Listed are 16 point defects in crystals that contain silicon with their outward shift of the neighbours and maximum shift of a host atom, each calculated with PET-MAD-S 1.6 in UPET.

| crystal | crystal structure | defect | mean outward shift of neighbours (Å) | max. shift of a host atom (Å) |
|---|---|---|---|---|
| TaW3Si8 | P4/mmm | Si vacancy (next to 5 Si, 2 Ta and 3 W), cell of 23 atoms | -0.03 | 0.13 |
| SiSn | Cm | Sn vacancy (site 4 of 4), cell of 31 atoms | -0.63 | 2.24 |
| ThSiS | I4/mmm | Si vacancy, cell of 29 atoms | 0.07 | 0.19 |
| HfSi4C5 | I-4 | Si-on-C antisite (next to 1 Hf and 3 Si), cell of 40 atoms | 0.31 | 0.47 |
| W3MoSi8 | Cmmm | W vacancy (site 1 of 2), cell of 23 atoms | -0.03 | 0.04 |
| Si3Sn | R3m | Sn-on-Si antisite (next to 3 Si and 1 Sn), cell of 28 atoms | 0.17 | 0.17 |
| ScNbSi2 | Pmc2_1 | Si vacancy (next to 3 Nb, 4 Sc and 2 Si), cell of 31 atoms | -0.03 | 0.17 |
| WSi2 | I4/mmm | Si-on-W antisite, cell of 27 atoms | 0.03 | 0.04 |
| HfTi2NbSi8 | Pm | Si vacancy (site 1 of 8), cell of 23 atoms | -0.06 | 0.30 |
| Si4SnC5 | P3m1 | Si-on-Sn antisite, cell of 40 atoms | -0.18 | 0.23 |
| NbWMoSi6 | Fmm2 | Si vacancy (next to 3 Mo, 1 Nb, 5 Si and 1 W), cell of 26 atoms | -0.02 | 0.14 |
| SiS2 | I-42d | Si-on-S antisite, cell of 24 atoms | 0.03 | 0.18 |
| Ti5Nb3Si8 | Cmmm | Nb vacancy (next to 2 Nb, 8 Si and 2 Ti), cell of 31 atoms | -0.11 | 0.39 |
| Ti3TaSi4 | Pmmm | Si-on-Ti antisite (site 2 of 3), cell of 32 atoms | 0.06 | 0.34 |
| Si5C3 | P3m1 | Si vacancy (site 3 of 5), cell of 31 atoms | 0.09 | 0.39 |
| MoSi2 | P6_222 | Si vacancy, cell of 26 atoms | -0.04 | 0.14 |

No evident pattern links the outward shift of the neighbours to the maximum shift of a host atom among these crystals.